### Point defects in crystals that contain chlorine, calculated distance to the site's neighbours and change in volume per atom

Below are distance to the site's neighbours and change in volume per atom of 15 point defects in crystals that contain chlorine. We calculated them with MACE at the MACE-MPA-0+D3(BJ) level.

| crystal | crystal structure | defect | mean distance to neighbours (Å) | change in volume (%) |
|---|---|---|---|---|
| AgCl | rock salt | 25% S | 2.702 | -6.51 |
| KCl | rock salt | 25% O | 3.096 | -4.04 |
| PaCl5 | C2/c | 25% Hf | 2.561 | -3.15 |
| Na3ClO | Pm-3m | Li-doped, cell of 40 atoms | 1.918 | -2.02 |
| ZrI2Cl2 | P2/c | S-doped, cell of 30 atoms | 2.453 | -1.55 |
| Li5NCl2 | R-3m | O-doped, cell of 32 atoms | 2.062 | -1.55 |
| CaCl2 | Pnnm | 12.5% S | 2.703 | -1.36 |
| AlCl3 | C2/m | 12.5% Zn, −1.5% biaxial strain in the (001) plane | 2.432 | -1.14 |
| Li5CuCl6 | P3m1 | Cd-doped, cell of 36 atoms | 2.555 | -0.33 |
| LiInAsCl | R3m | Se-doped, cell of 28 atoms | 2.494 | -0.07 |
| CsRbLiInCl6 | F-43m | Ge-doped, cell of 40 atoms | 2.607 | 0.08 |
| CsCl | rock salt | S-doped, cell of 32 atoms | 3.388 | 0.37 |
| CsClO3 | P2_1/m | 12.5% Se | 1.724 | 0.88 |
| GaCuPCl | I2_12_12_1 | 12.5% Zn | 2.302 | 0.95 |
| Cs2NaLaCl6 | Fm-3m | Te-doped, cell of 30 atoms | 3.038 | 3.54 |

Sorting by distance to the site's neighbours does not bring any clear order into the change in volume per atom. Compare KCl with 25% O and Te-doped Cs2NaLaCl6. The distance to the site's neighbours is almost equal (3.096 Å and 3.038 Å). The change in volume per atom is clearly different (-4.04 % and 3.54 %).